Calculated minimum direct gaps for crystals of space group I-42m

In this exercise we look at 12 crystals of space group I-42m. Their minimum direct gaps were calculated with WC, using GPAW 26.7.0, and are listed in the table. Before these calculations, the structures had been relaxed with another method, PBEsol. One column is not a calculated result: the mean atomic mass, which is fixed by the formula.

| crystal | mean atomic mass (u) | minimum direct gap (eV) |
|---|---|---|
| CdCu2SiTe4 | 97.2 | 0.3 |
| ZrHf3S8 | 73.6 | 1.1 |
| AlGa2InAs4 | 72.6 | 0.5 |
| Hf3TiS8 | 70.0 | 0.6 |
| AlGa2InP4 | 50.6 | 1.5 |
| B4Sb2AsP | 49.1 | 0.8 |
| GeSn3O8 | 46.4 | 0.9 |
| Zr3GeO8 | 39.5 | 4.1 |
| Li3BiO4 | 36.7 | 1.4 |
| Li3NbO4 | 22.2 | 5.3 |
| Li3VO4 | 17.0 | 4.1 |
| Li3PO4 | 14.5 | 6.5 |

At the top of the range of minimum direct gap is Li3PO4 with 6.5 eV. At the bottom is CdCu2SiTe4 with 0.3 eV. On the whole, the minimum direct gap is smaller where the mean atomic mass is higher. Compare ZrHf3S8 with Hf3TiS8. The mean atomic mass of ZrHf3S8 is higher (73.6 u against 70.0 u), while its minimum direct gap is larger (1.1 eV against 0.6 eV). Likewise, AlGa2InP4 does not fit the pattern when set beside GeSn3O8. Its mean atomic mass is higher (50.6 u against 46.4 u), yet the minimum direct gap of AlGa2InP4 is larger than that of GeSn3O8, 1.5 eV against 0.9 eV. Grouping the crystals helps here: the 4 that contain lithium have a mean minimum direct gap of 4.3 eV, the rest a mean of 1.2 eV.